The 13 point defects in crystals that contain aluminium below are listed with their maximum shift of a host atom, outward shift of the neighbours and defect formation energy, computed by r2SCAN in VASP 6.6.1.

```
crystal       crystal structure                                                       defect  max. shift of a host atom (Å)  mean outward shift of neighbours (Å)  defect formation energy (eV)
Li3MgAl4                  P-4m2  Mg-on-Al antisite (next to 4 Al and 8 Li), cell of 32 atoms                           0.04                                 0.022                         0.098
MgAl2Cu                    Cmcm                                 Al vacancy, cell of 31 atoms                           0.17                                -0.028                         1.745
Al2GaN3                   P-3m1            Al-on-N antisite (next to 6 Al), cell of 24 atoms                           0.18                                 0.166                        15.633
Al5InP6                    P3m1                    P vacancy (site 2 of 6), cell of 47 atoms                           0.36                                -0.134                         4.546
Al4Sb2AsP                    Pm                                  P vacancy, cell of 31 atoms                           0.98                                -0.086                         4.110
AlIn2SbP2                  Imm2                          In-on-Al antisite, cell of 30 atoms                           0.16                                 0.147                         0.339
Al3In3Sb4As2               P3m1            As-on-Sb antisite (site 2 of 4), cell of 48 atoms                           0.14                                -0.124                        -0.425
Al2GaIn2P5                  R3m                    P vacancy (site 1 of 5), cell of 29 atoms                           0.49                                -0.274                         2.753
YAlO3                      Imma                           Al-on-Y antisite, cell of 40 atoms                           0.54                                -0.290                         3.968
Li3AlGa2O6                 C2/m                          Al-on-Ga antisite, cell of 36 atoms                           0.06                                -0.062                        -3.188
Al3Ga2P5                     Cm                    P vacancy (site 4 of 5), cell of 29 atoms                           0.25                                -0.173                         4.533
NbAlRu2                 Heusler                          Al-on-Ru antisite, cell of 32 atoms                           0.04                                 0.037                         1.689
HfTiAl4O10                 Amm2                   Al vacancy (site 1 of 2), cell of 47 atoms                           0.28                                 0.173                        12.595
```

A higher defect formation energy mostly goes with a larger maximum shift of a host atom in these crystals. The trend does not hold for the Al-on-N antisite in Al2GaN3 relative to the Al-on-Y antisite in YAlO3: defect formation energy 15.633 eV against 3.968 eV, maximum shift of a host atom 0.18 Å against 0.54 Å. The crystal with the higher defect formation energy thus has the smaller maximum shift of a host atom. The Al-on-N antisite in Al2GaN3 has the highest defect formation energy in the table, 15.633 eV. The lowest is that of the Al-on-Ga antisite in Li3AlGa2O6, -3.188 eV.

Each defect is neutral, and its energy counts the exchanged atoms against the pure elements.